Point defects in crystals that contain nitrogen: calculated distance to the site's neighbours and change in volume per atom

Using r2SCAN within the unnamed code, we calculated the distance to the site's neighbours and change in volume per atom of 12 point defects in crystals that contain nitrogen. The results are collected in the table.

| crystal | crystal structure | defect | mean distance to neighbours (Å) | change in volume (%) |
|---|---|---|---|---|
| Y3Sc2InN6 | P3m1 | Mg-doped, cell of 36 atoms | 2.3669 | -1.38 |
| Ti6CN5 | C2/m | F-doped, cell of 24 atoms | 2.2926 | 1.68 |
| ZrN | rock salt | Nb-doped, cell of 32 atoms | 2.3045 | -0.69 |
| AlIn2AsN2 | Pm | 12.5% Se | 2.5509 | 7.65 |
| ZrHfTiN3 | P3m1 | 25% Sc | 2.2518 | -0.60 |
| W2MoN3 | R32 | 12.5% Ta | 2.1833 | 0.52 |
| WMoN2 | P6_3/mmc | Cl-doped, cell of 32 atoms | 2.3596 | 3.18 |
| Ga4PN3 | P-43m | S-doped, cell of 32 atoms | 2.3665 | 3.74 |
| Hf2Ti2NbN5 | R3m | 16.7% Zr | 2.2532 | 0.17 |
| TaNb2N3 | Amm2 | 20% W | 2.1978 | -0.49 |
| Si2N2O | Cmc2_1 | Nb-doped, cell of 40 atoms | 1.9622 | 2.59 |
| TaWN2 | Pmm2 | 16.7% C | 2.1993 | 0.40 |

The present results reveal no clear association between distance to the site's neighbours and change in volume per atom. Of all entries, AlIn2AsN2 with 12.5% Se shows the largest distance to the site's neighbours, 2.5509 Å, whereas the distance to the site's neighbours of Nb-doped Si2N2O, 1.9622 Å, is the smallest. A similar distance to the site's neighbours does not imply a similar change in volume per atom, as the case of Mg-doped Y3Sc2InN6 (2.3669 Å, -1.38 %) and Cl-doped WMoN2 (2.3596 Å, 3.18 %) shows.